For 11 crystals that contain oxygen, we calculated the band gap, bulk modulus and effective electron mass with LDA, using VASP. The results are collected in the table that follows.

| crystal | structure | band gap (eV) | bulk modulus (GPa) | electron mass (mₑ) |
|---|---|---|---|---|
| SrCaO2 | R-3m | 3.1 | 115 | 0.506 |
| LaScO3 | P-6m2 | 1.4 | 125 | 0.514 |
| ZnO | wurtzite | 0.8 | 162 | 0.148 |
| BaSrZrTiO6 | Pmm2 | 2.4 | 163 | 0.583 |
| Sr2HfTiO6 | P4mm | 2.5 | 173 | 0.603 |
| YSc2InO6 | R3 | 3.7 | 178 | 0.518 |
| AlInO3 | C2/m | 2.3 | 180 | 0.272 |
| Ba3ZrHf2O9 | P4/mmm | 3.3 | 183 | 0.490 |
| BaCaHf2O6 | P4/mmm | 3.5 | 187 | 0.455 |
| SrTiO3 | cubic perovskite | 1.8 | 201 | 0.515 |
| Hf2GeSnO8 | Immm | 2.1 | 231 | 0.356 |

The effective electron mass does not appear to follow the bulk modulus in any clear way for this set of crystals. The highest bulk modulus belongs to Hf2GeSnO8 (231 GPa), while SrCaO2 has the lowest (115 GPa). Compare AlInO3 and Ba3ZrHf2O9. Their bulk modulus hardly differs, at 180 GPa and 183 GPa, while their effective electron mass is clearly apart, at 0.272 mₑ and 0.490 mₑ.